For 8 films that contain silver, the work function and density of states near the Fermi level were calculated with r2SCAN using VASP, and the table gives the results. The crystal structures were relaxed beforehand with PBE.

<table>
<tr><th>crystal</th><th>crystal structure</th><th>film</th><th>work function (eV)</th><th>DOS within 0.2 eV of the Fermi level (states/eV per atom)</th></tr>
<tr><td>Co2Cu4Ag(100)</td><td>C2/m</td><td>10.5 Å</td><td>4.560</td><td>0.63</td></tr>
<tr><td>CuAg2Sn(100)</td><td>Pmn2_1</td><td>4.7 Å</td><td>4.458</td><td>0.52</td></tr>
<tr><td>Ti3Al10Ag2(100)</td><td>–</td><td>11 Å, Ag at the surface</td><td>4.432</td><td>0.53</td></tr>
<tr><td>Cs2AgF4(001)</td><td>I4/mmm</td><td>22.2 Å</td><td>4.419</td><td>0.46</td></tr>
<tr><td>Ga2InAg3(100)</td><td>–</td><td>7 Å, Ga at the surface</td><td>4.408</td><td>0.34</td></tr>
<tr><td>Al2CuAg(11-20)</td><td>R3m</td><td>5.8 Å</td><td>4.293</td><td>0.35</td></tr>
<tr><td>Li2HfAg3(110)</td><td>–</td><td>13 Å, Hf at the surface</td><td>3.928</td><td>0.50</td></tr>
<tr><td>Li2AgP(0001)</td><td>P6_3/mmc</td><td>15.3 Å</td><td>2.087</td><td>0.05</td></tr>
</table>

The highest density of states near the Fermi level in the table belongs to Co2Cu4Ag(100), at 0.63 states/eV per atom, and the lowest to Li2AgP(0001), at 0.05 states/eV per atom. In most pairs, the crystal with the higher density of states near the Fermi level also has the larger work function. Li2HfAg3(110) and Ga2InAg3(100) run against this tendency: Li2HfAg3(110) has the higher density of states near the Fermi level (0.50 states/eV per atom against 0.34 states/eV per atom), yet its work function is smaller, 3.928 eV against 4.408 eV.